The table below lists the formation energy and volume per atom of 11 crystals that contain cobalt, which I calculated with SevenNet-l3i5 in SevenNet. I have included the mean atomic mass, but it was not calculated in the same sense as the other columns. It comes from the formula alone.

\begin{tabular}{lrrr}
\hline
crystal & formation energy (eV/atom) & volume per atom (Å³) & mean atomic mass (u) \\
\hline
CoSi (zinc blende) & 0.328 & 16.61 & 43.51 \\
Co2Pd (P-6m2) & 0.054 & 12.70 & 74.76 \\
CoNiW2 (Pmmm) & 0.042 & 13.11 & 121.33 \\
MnCoRu2Ge2 (P3m1) & -0.202 & 13.22 & 76.88 \\
TiCo4Mo (P-6m2) & -0.223 & 12.22 & 63.26 \\
AlCo4Ge (P-6m2) & -0.235 & 11.57 & 55.89 \\
Ta2CoRu (P4/mmm) & -0.263 & 15.10 & 130.48 \\
CoWSi (Amm2) & -0.339 & 12.41 & 90.29 \\
CoRuSi4 (R-3m) & -0.430 & 13.92 & 45.39 \\
Zr2CoNi3Si4 (C222) & -0.829 & 13.76 & 52.98 \\
Al8Co3Ir5 (Pmmm) & -0.849 & 12.88 & 84.61 \\
\hline
\end{tabular}

The volume per atom ranges from 11.57 Å³ for AlCo4Ge up to 16.61 Å³ for CoSi. Knowing the volume per atom of a crystal in this table tells us little about its mean atomic mass. For CoNiW2 and MnCoRu2Ge2 the volume per atom is nearly the same, 13.11 Å³ and 13.22 Å³, whereas the mean atomic mass is clearly different, 121.33 u and 76.88 u.